For 11 films with (0001) faces that contain cobalt I calculated the work function and maximum atomic spin moment with PBE in the unnamed plane-wave code. The results are in the table that follows.

```
crystal        crystal structure                     film  work function (eV)  max. spin moment of an atom (μB)
Co3W(0001)              P6_3/mmc                    4.1 Å               4.989                               0.8
Co3Mo(0001)             P6_3/mmc                    6.1 Å               4.981                               0.9
Co5Ag2(0001)                   –  14 Å, Ag at the surface               4.756                               1.7
Co5Ni2(0001)                   –  14 Å, Ni at the surface               4.887                               1.7
Co(0001)                     hcp                   18.1 Å               4.961                               1.8
TiCoO3(0001)                 R-3                    4.7 Å               5.316                               2.2
Fe2Co5(0001)                   –  14 Å, Fe at the surface               4.933                               2.5
Fe3Co2(0001)                R-3m                    4.1 Å               4.380                               2.7
Fe3CoNi(0001)                  –   8 Å, Ni at the surface               4.382                               2.8
Fe3CoPd(0001)                  –   8 Å, Pd at the surface               4.409                               2.9
MnFe3Co(0001)                  –   8 Å, Mn at the surface               3.653                               3.7
```

TiCoO3(0001) has the largest work function in the table, at 5.316 eV, and MnFe3Co(0001) the smallest work function, at 3.653 eV. Work function and maximum atomic spin moment broadly move in opposite directions. Most crystals with a larger work function have a smaller maximum atomic spin moment. Not every crystal fits. Compared with Co5Ag2(0001), TiCoO3(0001) has a larger work function (5.316 eV versus 4.756 eV) but a larger maximum atomic spin moment (2.2 μB versus 1.7 μB).